# Calculated band gap, volume per atom and formation energy of crystals of space group P-4m2

For 7 crystals of space group P-4m2, we collect here the band gap, volume per atom and formation energy as calculated with PBEsol+D3 using GPAW.

| crystal | band gap (eV) | volume per atom (Å³) | formation energy (eV/atom) |
|---|---|---|---|
| AlSbAs2 | 0.000 | 26.80 | 0.0955 |
| In2BiAs | 0.000 | 31.89 | -0.0329 |
| In2BiSb | 0.000 | 35.14 | -0.0076 |
| In2BiP | 0.000 | 30.29 | -0.0101 |
| AlInAs2 | 0.765 | 24.89 | -0.3043 |
| SiC3 | 1.119 | 7.90 | 0.4204 |
| GeC3 | 1.166 | 8.51 | 0.8328 |

There is a general trend for the band gap to be smaller where the volume per atom is larger. Still, there are departures from the trend, such as GeC3 and SiC3. Here GeC3 has the larger volume per atom, at 8.51 Å³ against 7.90 Å³, while its band gap is larger, at 1.166 eV against 1.119 eV. For the series In2BiP 30.29 Å³, In2BiAs 31.89 Å³, In2BiSb 35.14 Å³, where only one element changes down a group, the volume per atom goes up at every step. Among these crystals, In2BiSb has the largest volume per atom at 35.14 Å³, while SiC3 has the smallest at 7.90 Å³.